Results for crystals that contain caesium: mean nearest-neighbour distance, minimum direct gap and formation energy

This table gives the mean nearest-neighbour distance, minimum direct gap and formation energy of 8 crystals that contain caesium as calculated with PBE+SOC in SIESTA 5.4.2. No calculation enters the mean atomic mass, which follows from the composition given by each formula.

| crystal | mean nearest-neighbour distance (Å) | minimum direct gap (eV) | formation energy (eV/atom) | mean atomic mass (u) |
|---|---|---|---|---|
| CsCdF3 (cubic perovskite) | 2.4439 | 4.210 | -2.704 | 60.46 |
| CsCaF3 (cubic perovskite) | 2.4606 | 7.017 | -3.739 | 46.00 |
| Cs2CdHgF6 (Fm-3m) | 2.4668 | 2.026 | -2.435 | 69.28 |
| CsHgF3 (cubic perovskite) | 2.4976 | 2.818 | -2.363 | 78.10 |
| CsPbF3 (cubic perovskite) | 2.6337 | 1.822 | -2.662 | 79.42 |
| Cs2CdHgCl6 (Fm-3m) | 2.8885 | 0.765 | -1.570 | 79.15 |
| CsRbH2 (P4/mmm) | 3.1349 | 2.202 | -0.334 | 55.10 |
| CsCl (rock salt) | 3.5306 | 4.874 | -2.247 | 84.18 |

Crystals with a larger mean nearest-neighbour distance tend to have a higher formation energy as well. CsCaF3 and CsCdF3 go against this tendency: CsCaF3 has the larger mean nearest-neighbour distance (2.4606 Å against 2.4439 Å), yet its formation energy is lower, -3.739 eV/atom against -2.704 eV/atom. In the mean nearest-neighbour distance column, the top value is found for CsCl and the bottom value for CsCdF3, 3.5306 Å and 2.4439 Å respectively.